Computed formation energy, mean nearest-neighbour distance and effective electron mass across crystals that contain nitrogen

For 14 crystals that contain nitrogen, the table gives formation energy, mean nearest-neighbour distance and effective electron mass. The values come from PBEsol calculations that I run in VASP 6.6.1. I include the mean atomic mass for comparison, but it comes straight from the formula, not from the calculations.

```
crystal,formation energy (eV/atom),mean nearest-neighbour distance (Å),electron mass (mₑ),mean atomic mass (u)
Rb2Ti2Cu2P3N (Fmm2),-0.636,2.3298,1.01,50.1
Sc2Al2InN5 (Immm),-1.203,2.1188,0.65,32.9
Sc3Al2InN6 (P-1),-1.368,2.1099,0.53,32.3
Sc6Al3GaB2N12 (P31m),-1.258,1.8645,0.45,25.4
CuAg2Se3C3N3 (Cm),0.344,1.5560,0.45,49.5
Zr2SN2 (P6_3/mmc),-1.867,2.2566,0.42,48.5
Sc3InN4 (R-3m),-1.508,2.2462,0.41,38.2
Ge2SiN4 (P2_1/m),-0.553,1.7772,0.34,32.8
Y2Sc2GaN5 (Cm),-1.516,2.1707,0.31,40.7
YSc3In2N6 (C2/m),-1.241,2.2638,0.30,44.8
SiGe5N8 (Pm),-0.376,1.8061,0.29,35.9
Mg3NCl3 (Pm-3m),-1.274,2.4344,0.24,27.6
ScGa3In2N6 (P31m),-0.542,1.9892,0.19,47.3
ScIn5N6 (R3),-0.313,2.1308,0.10,58.6
```

Between the effective electron mass and the formation energy, this table shows no clear relation.